**Crystals of space group P-4m2: refractive index, lattice parameter c, mean nearest-neighbour distance and birefringence**

Calculated with LDA in VASP, the refractive index, lattice parameter c, mean nearest-neighbour distance and birefringence of 10 crystals of space group P-4m2 are summarized in the following table.

```
crystal        long-wavelength refractive index  c (Å)  mean nearest-neighbour distance (Å)  birefringence, extraordinary less ordinary index
Hf4TiSi2SnO16                               2.1  6.222                               1.7968                                              0.13
AlBN2                                       2.2  4.103                               1.6821                                              0.01
ZrHfO4                                      2.3  5.095                               2.0629                                             −0.10
LaTaO4                                      2.5  5.619                               2.1513                                             −0.18
YTaO4                                       2.4  5.274                               2.0921                                             −0.25
ScTaO4                                      2.5  5.078                               2.0077                                             −0.27
TaAlO4                                      2.3  5.050                               1.9018                                             −0.29
YNbO4                                       2.6  5.279                               2.0959                                             −0.37
LuNbO4                                      2.6  5.234                               2.0703                                             −0.38
ScNbO4                                      2.6  5.091                               2.0118                                             −0.38
```

With few exceptions, the birefringence is lower where the refractive index is higher. For LaTaO4 and TaAlO4, the trend does not hold: the refractive index is 2.5 for LaTaO4 and 2.3 for TaAlO4, whereas the birefringence is -0.18 and -0.29, respectively, so the birefringence of LaTaO4 is higher. Of the crystals in the table, 3 contain niobium. Their mean refractive index is 2.6, whereas that of the others is 2.3. The refractive index shows no steady trend down the group: ScTaO4 2.5, YTaO4 2.4, LaTaO4 2.5.